Calculated elastic constant C12, transverse speed of sound and elastic constant C11 of crystals of three elements

Calculations with PET-OMat-S in UPET give the elastic constant C12, transverse speed of sound and elastic constant C11 of the 7 crystals of three elements listed here.

```
crystal   structure  C12 (GPa)  transverse speed of sound (km/s)  C11 (GPa)
Mn2ZnCd      P4/mmm      35.56                               2.4        124
K4CdP2         R-3m       8.80                               1.9         28
Al5As3P2      I-4m2      27.81                               3.7        137
TmInFe2     Heusler      48.53                               1.7         65
VSbC2        P6_3mc     103.92                               2.6        200
FeRe3Si4         R3     177.40                               2.9        376
NbReW2         P4mm     185.20                               2.8        465
```

- The elastic constant C12 ranges from 8.80 GPa for K4CdP2 to 185.20 GPa for NbReW2.
- The elastic constant C12 generally follows the elastic constant C11. A higher elastic constant C11 usually comes with a higher elastic constant C12, though not in every case.
- One counterexample is Al5As3P2, whose elastic constant C11 of 137 GPa is higher than that of TmInFe2 (65 GPa), although its elastic constant C12, 27.81 GPa, is lower than the 48.53 GPa of TmInFe2.